## Table: shear modulus, transverse speed of sound and mean nearest-neighbour distance of crystals that contain nitrogen

The table lists shear modulus, transverse speed of sound and mean nearest-neighbour distance for 8 crystals that contain nitrogen. All values were calculated with PET-OMat-S in UPET.

```
crystal             shear modulus (GPa)  transverse speed of sound (km/s)  mean nearest-neighbour distance (Å)
Ta2Nb2CN3 (P4/mmm)                 98.1                             2.942                                 2.22
Zr2AsN (P4/mmm)                    86.1                             3.564                                 2.54
In6Sb5N (P-4m2)                    18.5                             1.812                                 2.73
Si2PbN4 (P2_1/m)                   59.4                             3.224                                 1.79
ZnCd2C3N6 (C2/m)                   26.1                             2.423                                 1.51
HfNb2VN4 (P2/m)                   120.5                             3.634                                 2.17
Hf2TiTaN4 (Cmmm)                  123.7                             3.192                                 2.21
ZrVN2 (Pmmn)                      130.4                             4.372                                 2.14
```

Compare shear modulus and transverse speed of sound. In most cases, the crystal with the higher shear modulus also has the higher transverse speed of sound. The tendency does not hold for Ta2Nb2CN3 and Si2PbN4. The shear modulus is 98.1 GPa for Ta2Nb2CN3 and 59.4 GPa for Si2PbN4. The transverse speed of sound is 2.942 km/s for Ta2Nb2CN3 and 3.224 km/s for Si2PbN4, so lower for Ta2Nb2CN3. The transverse speed of sound ranges from 1.812 km/s for In6Sb5N to 4.372 km/s for ZrVN2.